Using SIESTA 5.4.2 with PBE+D3(BJ), the electron affinity, minimum direct gap and ionisation energy of 6 films with (110) faces were calculated, and they are listed in the following table. Before these calculations, the structures were relaxed with a different method, PBE.

\begin{tabular}{lrrrrr}
\hline
crystal & crystal structure & film & electron affinity (eV) & minimum direct gap (eV) & ionisation energy (eV) \\
\hline
InCuSe2(110) & I-42d & 8.3 Å & 4.22 & 0.729 & 4.9 \\
InAs(110) & zinc blende & 8.8 Å & 3.98 & 0.890 & 4.9 \\
CsRbSnBr6(110) & F-43m & 11.8 Å & 4.87 & 1.454 & 6.3 \\
Ga2O3(110) & C2/m & 6.0 Å & 4.90 & 2.321 & 7.2 \\
LiPN2(110) & I-42d & 4.8 Å & 2.85 & 2.791 & 5.6 \\
Mg3ZnO4(110) & P4/mmm & 4.3 Å & 2.36 & 2.891 & 4.9 \\
\hline
\end{tabular}

The ionisation energy and the electron affinity tend to rise together: a higher ionisation energy usually goes with a larger electron affinity. LiPN2(110) goes against this tendency: its ionisation energy is higher than that of InCuSe2(110) (5.6 eV against 4.9 eV), yet its electron affinity is smaller (2.85 eV against 4.22 eV).